**The ionisation energy, band gap and electron affinity of films with (100) faces**

Here are 15 films with (100) faces with their ionisation energy, band gap and electron affinity. None of these numbers were measured. They come from rSCAN calculations run in VASP. A separate method, PBEsol, was used earlier to relax the crystal structures.

```json
[
  {"crystal": "RbC2N3(100)", "crystal structure": "Pbcm", "film": "8.6 Å", "ionisation energy (eV)": 6.55, "band gap (eV)": 4.979, "electron affinity (eV)": 1.6},
  {"crystal": "ZrO2(100)", "crystal structure": "P4_2/nmc", "film": "9.0 Å", "ionisation energy (eV)": 5.39, "band gap (eV)": 3.493, "electron affinity (eV)": 1.9},
  {"crystal": "Pb2SeS(100)", "crystal structure": "Pmn2_1", "film": "8.6 Å", "ionisation energy (eV)": 4.71, "band gap (eV)": 1.257, "electron affinity (eV)": 3.5},
  {"crystal": "Pb5Te2Se3(100)", "crystal structure": "C2/m", "film": "12.7 Å", "ionisation energy (eV)": 5.01, "band gap (eV)": 1.144, "electron affinity (eV)": 3.9},
  {"crystal": "YNbO4(100)", "crystal structure": "P2_1", "film": "10.2 Å", "ionisation energy (eV)": 7.15, "band gap (eV)": 3.059, "electron affinity (eV)": 4.1},
  {"crystal": "Al4GaAs5(100)", "crystal structure": "Imm2", "film": "8.0 Å", "ionisation energy (eV)": 5.62, "band gap (eV)": 1.430, "electron affinity (eV)": 4.2},
  {"crystal": "Ag2Se(100)", "crystal structure": "P2_12_12_1", "film": "9.0 Å", "ionisation energy (eV)": 5.65, "band gap (eV)": 1.447, "electron affinity (eV)": 4.2},
  {"crystal": "Al5As2P3(100)", "crystal structure": "Imm2", "film": "7.9 Å", "ionisation energy (eV)": 5.94, "band gap (eV)": 1.607, "electron affinity (eV)": 4.3},
  {"crystal": "Ga3InO6(100)", "crystal structure": "–", "film": "12 Å, In at the surface", "ionisation energy (eV)": 7.06, "band gap (eV)": 2.704, "electron affinity (eV)": 4.4},
  {"crystal": "Hg3Te2Se(100)", "crystal structure": "I-4m2", "film": "9.1 Å", "ionisation energy (eV)": 5.21, "band gap (eV)": 0.731, "electron affinity (eV)": 4.5},
  {"crystal": "ZnCd2Hg2S5(100)", "crystal structure": "Imm2", "film": "8.1 Å", "ionisation energy (eV)": 6.00, "band gap (eV)": 1.519, "electron affinity (eV)": 4.5},
  {"crystal": "Ga2O3(100)", "crystal structure": "–", "film": "12 Å, Ga at the surface", "ionisation energy (eV)": 7.45, "band gap (eV)": 2.866, "electron affinity (eV)": 4.6},
  {"crystal": "TaNO(100)", "crystal structure": "C2/m", "film": "12.4 Å", "ionisation energy (eV)": 7.22, "band gap (eV)": 2.609, "electron affinity (eV)": 4.6},
  {"crystal": "Al2AsP(100)", "crystal structure": "Pmn2_1", "film": "9.9 Å", "ionisation energy (eV)": 5.85, "band gap (eV)": 1.171, "electron affinity (eV)": 4.7},
  {"crystal": "GeO2(100)", "crystal structure": "rutile", "film": "8.9 Å", "ionisation energy (eV)": 8.96, "band gap (eV)": 2.809, "electron affinity (eV)": 6.1}
]
```

There is a clear trend. A larger band gap tends to come with a higher ionisation energy. A few crystals may break it. ZrO2(100) and ZnCd2Hg2S5(100) go against the trend. The band gap is 3.493 eV for ZrO2(100) and 1.519 eV for ZnCd2Hg2S5(100). But the ionisation energy is 5.39 eV for ZrO2(100) and 6.00 eV for ZnCd2Hg2S5(100), so it is lower for ZrO2(100).

Group the crystals by whether they contain oxygen. The 6 that do have a mean ionisation energy of 7.21 eV. The others have 5.62 eV. At the top for ionisation energy stands GeO2(100), with 8.96 eV. At the bottom stands Pb2SeS(100), with 4.71 eV.